The table below gives the maximum gap near the Fermi level, change in volume per atom and distance to the site's neighbours of 18 point defects in crystals that contain silicon, all calculated with PBEsol in VASP.

| crystal | crystal structure | defect | max. gap near the Fermi level (eV) | change in volume (%) | mean distance to neighbours (Å) |
|---|---|---|---|---|---|
| Si5Ge | P2/m | Al-doped, cell of 24 atoms | 0.2 | 0.6 | 2.43 |
| Si11Ge3 | Imm2 | 4.55% B | 0.3 | -3.2 | 2.07 |
| Si5Ge3 | P-43m | Ga-doped, cell of 32 atoms | 0.3 | 0.4 | 2.41 |
| VCoNiSi3 | R3m | Ta-doped, cell of 24 atoms | 0.4 | 1.8 | 2.38 |
| SiGe | R3m | 6.67% Ga | 0.4 | 0.4 | 2.41 |
| HfSiC2 | P6_3mc | Sb-doped, +0.8% biaxial strain in the (0001) plane, cell of 32 atoms | 0.8 | 1.7 | 2.16 |
| Si3SnC4 | P3m1 | Sb-doped, cell of 32 atoms | 0.9 | 2.9 | 2.12 |
| ZrSiC2 | R3m | N-doped, cell of 28 atoms | 1.2 | -0.7 | 1.97 |
| SiC | R3m | 5% N | 1.3 | -0.5 | 1.92 |
| Si3N4 | Fd-3m | 4.17% Fe | 1.4 | 0.3 | 1.93 |
| Si2GeSnO8 | Cmm2 | 6.25% H | 1.9 | 1.6 | 1.99 |
| SiGeO4 | Cmmm | Ti-doped, −2.25% biaxial strain in the (001) plane, cell of 24 atoms | 1.9 | 0.8 | 1.90 |
| HfSiGe2O8 | Cmmm | 12.5% N | 2.0 | 3.3 | 2.01 |
| Si3Ge3N8 | Cc | O-doped, cell of 28 atoms | 2.1 | 1.4 | 1.90 |
| Si5SnC6 | R3 | Sb-doped, cell of 48 atoms | 2.2 | 0.1 | 2.11 |
| ScTaSi2O8 | I-4m2 | In-doped, cell of 36 atoms | 3.5 | 5.1 | 1.95 |
| Y2Si2O7 | C2/m | In-doped, cell of 33 atoms | 4.4 | 4.4 | 2.01 |
| Li2SiO3 | Cmc2_1 | Ge-doped, cell of 36 atoms | 4.7 | 1.4 | 1.77 |

The maximum gap near the Fermi level ranges from 0.2 eV for Al-doped Si5Ge to 4.7 eV for Ge-doped Li2SiO3. In most cases, the crystal with the larger maximum gap near the Fermi level has the smaller distance to the site's neighbours. Sb-doped Si5SnC6 and SiC with 5% N go against this. The maximum gap near the Fermi level of Sb-doped Si5SnC6 is larger (2.2 eV against 1.3 eV), but its distance to the site's neighbours is larger (2.11 Å against 1.92 Å). Of the crystals, 6 contain oxygen. Their mean maximum gap near the Fermi level is 3.1 eV, that of the others 1.0 eV.